# Calculated Grüneisen parameter, linear thermal expansion coefficient at 300 K and elastic constant C44 for crystals that contain arsenic

Calculations with PBEsol, run in Quantum ESPRESSO, gave the Grüneisen parameter, linear thermal expansion coefficient at 300 K and elastic constant C44 of 19 crystals that contain arsenic, which are listed in the table.

\begin{tabular}{lrrr}
\hline
crystal & Grüneisen parameter at 300 K & linear thermal expansion at 300 K (×10⁻⁶/K) & C44 (GPa) \\
\hline
NaMgAs (P4/nmm) & 1.44 & 24 & 15.9 \\
BaLiAs (P-6m2) & 1.35 & 18 & 18.3 \\
LiCdAs (half-Heusler) & 1.32 & 16 & 35.8 \\
LiMgAs (half-Heusler) & 1.19 & 15 & 38.2 \\
SrCd2As2 (P-3m1) & 1.43 & 15 & 25.5 \\
SrZn2As2 (P-3m1) & 1.40 & 14 & 23.4 \\
YAs (rock salt) & 1.52 & 10 & 39.0 \\
MoSiAs (P4/nmm) & 2.09 & 10 & 95.1 \\
LaAs (rock salt) & 1.49 & 10 & 28.7 \\
CdAs2 (I4\_122) & 0.60 & 7 & 31.6 \\
PbAs2O6 (P-31m) & 1.05 & 7 & 45.0 \\
PtAs2 (Pa-3) & 1.45 & 7 & 74.0 \\
Ga2AsN (P-4m2) & 0.94 & 6 & 67.7 \\
Ga4SbAs3 (P-43m) & 0.76 & 6 & 48.6 \\
ScAsO4 (I4\_1/amd) & 0.81 & 5 & 82.2 \\
AlIn2As3 (I-4m2) & 0.58 & 5 & 39.5 \\
Al3InAs4 (P-43m) & 0.56 & 4 & 46.3 \\
Al3SbAs2 (I-4m2) & 0.53 & 4 & 44.8 \\
Al4As3P (P-43m) & 0.52 & 4 & 53.3 \\
\hline
\end{tabular}

A higher elastic constant C44 tended to go with a smaller linear thermal expansion coefficient at 300 K in this set. Against this tendency, MoSiAs had a higher elastic constant C44 than Al3SbAs2 (95.1 GPa against 44.8 GPa) but a linear thermal expansion coefficient at 300 K that was larger (10 ×10⁻⁶/K against 4 ×10⁻⁶/K). The elastic constant C44 ranged from 15.9 GPa for NaMgAs to 95.1 GPa for MoSiAs, so these two crystals had the lowest and the highest elastic constant C44 in the set.